**How tungsten-doped crystals that contain oxygen compare in substitution energy and change in volume per atom**

For 7 tungsten-doped crystals that contain oxygen, we calculated the substitution energy and change in volume per atom. The calculations used PBEsol and were carried out in Quantum ESPRESSO.

| crystal | crystal structure | defect | substitution energy (eV) | change in volume (%) |
|---|---|---|---|---|
| Zr3O | P6_322 | W-doped, cell of 24 atoms | 1.89 | -1.81 |
| GaIn3O6 | R3 | W-doped, cell of 40 atoms | 1.74 | 0.83 |
| Li2HfMoO6 | R3 | W-doped, cell of 40 atoms | -0.98 | 0.14 |
| MnMoO4 | P2/c | W-doped, cell of 24 atoms | -0.56 | 0.76 |
| MgNb2O6 | P-42_1m | W-doped, cell of 36 atoms | 2.69 | -0.20 |
| RuO2 | P4_2/mnm | W-doped, cell of 24 atoms | -2.93 | 1.62 |
| NbMnO4 | Cmmm | W-doped, cell of 36 atoms | 2.13 | -0.29 |

Of all the crystals here, W-doped MgNb2O6 has the highest substitution energy, at 2.69 eV. W-doped RuO2 has the lowest, at -2.93 eV. As a rule, the substitution energy is lower where the change in volume per atom is larger. W-doped GaIn3O6 and W-doped Li2HfMoO6 break the pattern. The change in volume per atom of W-doped GaIn3O6, 0.83 %, is larger than the 0.14 % of W-doped Li2HfMoO6. Even so, its substitution energy is higher: 1.74 eV against -0.98 eV. The tendency also breaks down for W-doped MgNb2O6 and W-doped Zr3O. With -0.20 %, W-doped MgNb2O6 has a larger change in volume per atom than W-doped Zr3O, which has -1.81 %. Even so, the substitution energy of W-doped MgNb2O6 is higher, at 2.69 eV versus 1.89 eV.